Band gaps of crystals of four elements

Calculated values of band gaps for 10 crystals of four elements follow. Method: PBE, program: FLEUR. The mean atomic mass is not a calculated result. It follows from the formula.

<table>
<tr><th>crystal</th><th>structure</th><th>band gap (eV)</th><th>mean atomic mass (u)</th></tr>
<tr><td>CuAgIrRu</td><td>P3m1</td><td>0.00</td><td>116.18</td></tr>
<tr><td>AlCoNiRu</td><td>F-43m</td><td>0.00</td><td>61.42</td></tr>
<tr><td>AlNiIrRu</td><td>R3m</td><td>0.00</td><td>94.74</td></tr>
<tr><td>AlGaSbN</td><td>P3m1</td><td>0.00</td><td>58.12</td></tr>
<tr><td>Ti3W3SiGe2</td><td>P-62m</td><td>0.00</td><td>96.50</td></tr>
<tr><td>AlInAsP</td><td>Pmm2</td><td>0.88</td><td>61.92</td></tr>
<tr><td>AlGaCu2S4</td><td>I-4</td><td>1.10</td><td>44.00</td></tr>
<tr><td>Li3AgBrCl3</td><td>I4mm</td><td>2.35</td><td>39.37</td></tr>
<tr><td>LaYGa2O6</td><td>P4/mmm</td><td>3.02</td><td>46.33</td></tr>
<tr><td>MgZnSi2O6</td><td>Cm</td><td>3.16</td><td>24.18</td></tr>
</table>

The 3 crystals that contain ruthenium have a mean band gap of 0.00 eV, the others one of 1.50 eV. As a rule, the entries with larger band gaps show lower mean atomic masses. The trend breaks for AlInAsP and AlGaSbN. Although the band gap of AlInAsP is larger, at 0.88 eV against 0.00 eV, its mean atomic mass of 61.92 u is higher than the 58.12 u of AlGaSbN.

Calculations of this kind do not show whether all of these crystals can be made. Some of them exist only on paper.